For 8 crystals of space group I-4m2, the band gaps were computed at the HSE06@PBE level with GPAW. The results are collected in the table. The calculations were performed on structures previously relaxed at the PBEsol level. Unlike the other values, the mean atomic mass follows from the chemical formula.

| crystal | band gap (eV) | mean atomic mass (u) |
|---|---|---|
| ZrHfSi2O8 | 6.97 | 37.82 |
| ZrHfC2O8 | 6.49 | 35.14 |
| ZrHfGe2O8 | 6.20 | 45.25 |
| Zr2SiPbO8 | 3.82 | 45.48 |
| KLiZnS2 | 3.71 | 35.11 |
| MgZn2Se2S | 2.99 | 57.51 |
| MgZn2Se3 | 2.67 | 65.33 |
| Al2InSbP2 | 1.64 | 58.75 |

The band gap ranges from 1.64 eV for Al2InSbP2 to 6.97 eV for ZrHfSi2O8. The band gap is mostly smaller where the mean atomic mass is higher. Against this trend, the band gap of ZrHfSi2O8 (6.97 eV) is larger than that of KLiZnS2 (3.71 eV), even though the mean atomic mass of ZrHfSi2O8 (37.82 u) is higher than that of KLiZnS2 (35.11 u).